## Computed formation energy and density for a set of crystals of two elements

For 16 crystals of two elements, the formation energy and density were calculated with PET-OMat-S using UPET 0.3.1, and the results are collected in the table below.

<table>
<tr><th>crystal</th><th>structure</th><th>formation energy (eV/atom)</th><th>density (g/cm³)</th></tr>
<tr><td>W5Mo</td><td>Cmmm</td><td>−0.003</td><td>17.440</td></tr>
<tr><td>CeIr3</td><td>R-3m</td><td>−0.609</td><td>16.467</td></tr>
<tr><td>TiW3</td><td>Cmmm</td><td>−0.034</td><td>15.365</td></tr>
<tr><td>NbIr</td><td>P4/mmm</td><td>−0.511</td><td>14.621</td></tr>
<tr><td>Ni5Pt</td><td>Pmmm</td><td>−0.022</td><td>11.555</td></tr>
<tr><td>CoSb2</td><td>Pnnm</td><td>−0.149</td><td>8.181</td></tr>
<tr><td>MoC</td><td>zinc blende</td><td>0.397</td><td>6.992</td></tr>
<tr><td>FeS2</td><td>Pa-3</td><td>−0.523</td><td>5.095</td></tr>
<tr><td>Y2C3</td><td>I-43d</td><td>−0.338</td><td>5.077</td></tr>
<tr><td>BiH3</td><td>ReO3 type</td><td>0.481</td><td>4.693</td></tr>
<tr><td>Al3Cu</td><td>P6_3/mmc</td><td>0.006</td><td>3.937</td></tr>
<tr><td>Mg3Sb2</td><td>Pn-3m</td><td>−0.240</td><td>3.526</td></tr>
<tr><td>LiBr</td><td>rock salt</td><td>−1.655</td><td>3.452</td></tr>
<tr><td>AlSe</td><td>Pnnm</td><td>−0.639</td><td>3.222</td></tr>
<tr><td>Si7C3</td><td>I-4m2</td><td>0.715</td><td>2.610</td></tr>
<tr><td>CaC2</td><td>C2/m</td><td>−0.075</td><td>2.168</td></tr>
</table>

At 0.715 eV/atom, the formation energy of Si7C3 is the highest in the set. At the other end, LiBr has a formation energy of −1.655 eV/atom. Within this set, knowing the density of a crystal says little about its formation energy. Averaged over the 4 crystals that contain carbon, the formation energy is 0.175 eV/atom. The remaining crystals average −0.325 eV/atom.